# Table of Young's modulus, volume per atom and Poisson's ratio for crystals that contain aluminium

The table lists the Young's modulus, volume per atom and Poisson's ratio of 9 crystals that contain aluminium, calculated with PET-OMat-S in UPET 0.3.1.

| crystal | structure | Young's modulus (GPa) | volume per atom (Å³) | Poisson's ratio |
|---|---|---|---|---|
| Al3NiCuRu | Amm2 | 117.09 | 12.944 | 0.376 |
| TaAlCoRu | Pmmm | 223.02 | 14.083 | 0.321 |
| Sc3Al3In5BN12 | P31m | 160.26 | 13.231 | 0.317 |
| Al3FeNi3Ag | P4mm | 163.96 | 12.476 | 0.317 |
| AlRh2Ir | P4/mmm | 305.95 | 14.011 | 0.276 |
| Al2PN | R3m | 153.57 | 15.209 | 0.269 |
| Al2GaAsN2 | Imm2 | 182.75 | 14.083 | 0.253 |
| Ti4AlSi4Ge3 | C2 | 204.87 | 15.168 | 0.215 |
| Al2TeSe4 | I4/m | 43.56 | 28.564 | 0.080 |

- Of all the crystals listed, Al3NiCuRu has the highest Poisson's ratio (0.376) and Al2TeSe4 the lowest (0.080).
- A larger volume per atom mostly goes with a lower Poisson's ratio in this table.
- Against this tendency, TaAlCoRu has a larger volume per atom than Sc3Al3In5BN12 (14.083 Å³ against 13.231 Å³) and still a higher Poisson's ratio (0.321 against 0.317).

Keep in mind that some of these crystals exist only on paper. Whether each of them can be made is not something these calculations tell us.